## A table of effective electron mass, effective hole mass and band gap for crystals of 5 elements

For 9 crystals of 5 elements, the effective electron mass, effective hole mass and band gap were calculated with LDA using CP2K, and the results are given below. The calculations used crystal structures that had been relaxed beforehand with r2SCAN. The mean atomic mass was not calculated with the method above. It follows from the chemical formula.

| crystal | mean atomic mass (u) | electron mass (mₑ) | hole mass (mₑ) | band gap (eV) |
|---|---|---|---|---|
| MgZn5TeSe3S2 (Pm) | 64.99 | 0.10 | 0.278 | 0.63 |
| Mg3Zn3TeSe3S2 (Pm) | 58.14 | 0.14 | 0.379 | 0.95 |
| ZrSi3GeSnN8 (R3m) | 34.21 | 0.23 | 0.548 | 0.99 |
| CaMg2ZnCd2Se6 (Cm) | 71.06 | 0.13 | 0.394 | 1.23 |
| Zn3SiGe2C3S3 (P31c) | 41.81 | 0.34 | 0.509 | 1.38 |
| Zn4SiGeSn2N8 (P1) | 44.48 | 0.18 | 0.525 | 1.49 |
| Cs4GeSnICl11 (Cm) | 68.88 | 0.52 | 1.311 | 1.50 |
| Sc3Al3GaBN8 (Pm) | 25.53 | 0.33 | 1.616 | 2.37 |
| K2Na2H4SeS3 (Cm) | 25.28 | 0.31 | 0.795 | 2.50 |

Sc3Al3GaBN8 has the largest effective hole mass in the table, 1.616 mₑ, and MgZn5TeSe3S2 has the smallest, 0.278 mₑ. The effective hole mass and the band gap tend to rise together: a larger effective hole mass usually goes with a larger band gap. ZrSi3GeSnN8 and Zn3SiGe2C3S3 break the pattern. The effective hole mass is 0.548 mₑ for ZrSi3GeSnN8 and 0.509 mₑ for Zn3SiGe2C3S3, yet the band gap of ZrSi3GeSnN8, 0.99 eV, is smaller than the 1.38 eV of Zn3SiGe2C3S3. Grouping the crystals shows that the 5 which contain zinc reach a mean effective hole mass of 0.417 mₑ, against 1.068 mₑ for the others. Band gaps calculated with LDA are usually smaller than measured ones.